Calculated Debye temperature, Poisson's ratio and minimum optical phonon frequency for crystals of space group Pmn2_1

We calculated Debye temperature, Poisson's ratio and minimum optical phonon frequency for 6 crystals of space group Pmn2_1 with MACE-MPA-0+D3(BJ) in MACE, and the results are collected in the table below.

```
crystal  elastic Debye temperature (K)  Poisson's ratio  min. optical phonon at Γ (cm⁻¹)
In2SeS                             203           0.3097                               37
GaAlSb2                            250           0.3057                               52
ScInO3                             439           0.3500                               42
HfGeO4                             537           0.2857                               90
ZrGeO4                             597           0.3038                               97
ScTiO3                             699           0.2809                               96
```

Sorting by minimum optical phonon frequency mostly sorts by Debye temperature as well: crystals with a higher minimum optical phonon frequency generally show a higher Debye temperature. GaAlSb2 goes against this: its minimum optical phonon frequency is higher than that of ScInO3 (52 cm⁻¹ against 42 cm⁻¹), yet its Debye temperature is lower (250 K against 439 K).